# Computed layer spacing, minimum direct gap, mean nearest-neighbour distance and electron affinity for a set of sheets that contain silicon

The table lists 8 sheets that contain silicon with their layer spacing, minimum direct gap, mean nearest-neighbour distance and electron affinity, calculated with rVV10 in the unnamed code.

| crystal | form | layer spacing (Å) | minimum direct gap (eV) | mean nearest-neighbour distance (Å) | electron affinity (eV) |
|---|---|---|---|---|---|
| SiSbTe3 | 4 layers | 7.09 | 0.521 | 2.636 | 4.41 |
| SiTe2 | 2 layers | 6.81 | 1.018 | 2.558 | 4.28 |
| SiBiTe3 | 2 layers | 7.21 | 1.076 | 2.647 | 4.30 |
| SiP | 3 layers | 6.81 | 1.245 | 2.292 | 4.18 |
| ScSiSe3 | 2 layers | 6.67 | 1.363 | 2.402 | 5.02 |
| SiS2 | turned 180°, S over S | 6.38 | 1.812 | 2.335 | 5.36 |
| In2SiS3 | 2 layers | 5.91 | 1.947 | 2.400 | 3.14 |
| Al2Si4O11 | 2 layers | 9.34 | 4.011 | 1.644 | 3.06 |

Al2Si4O11 has the largest minimum direct gap (4.011 eV) and SiSbTe3 the smallest minimum direct gap (0.521 eV). A larger minimum direct gap tends to go with a smaller mean nearest-neighbour distance, though not in every case.

An exception is In2SiS3: its minimum direct gap is larger than that of SiP (1.947 eV against 1.245 eV), yet its mean nearest-neighbour distance is larger (2.400 Å against 2.292 Å). The 3 crystals that contain tellurium have a mean minimum direct gap of 0.872 eV, the others one of 2.076 eV.